**Computed longitudinal speed of sound and transverse speed of sound for a set of crystals that contain ruthenium**

Calculated values (r2SCAN, VASP) of the longitudinal speed of sound and transverse speed of sound are tabulated for 8 crystals that contain ruthenium.

| crystal | structure | longitudinal speed of sound (km/s) | transverse speed of sound (km/s) |
|---|---|---|---|
| Sr2FeRuO6 | Fm-3m | 7.1 | 4.00 |
| Al2RhRu | P4/mmm | 7.0 | 4.00 |
| Al4RhRu3 | Im-3m | 6.8 | 3.82 |
| NiRu | P4/mmm | 6.3 | 3.35 |
| NiRuSi | half-Heusler | 5.3 | 0.90 |
| RuSb2 | Pnnm | 5.3 | 3.16 |
| ThRu2Ge2 | I4/mmm | 5.0 | 2.72 |
| RuSn2 | I4/mcm | 4.9 | 2.68 |

Crystals with a higher transverse speed of sound mostly have a higher longitudinal speed of sound as well. An exception is ThRu2Ge2: its transverse speed of sound is higher than that of NiRuSi (2.72 km/s against 0.90 km/s), yet its longitudinal speed of sound is lower (5.0 km/s against 5.3 km/s).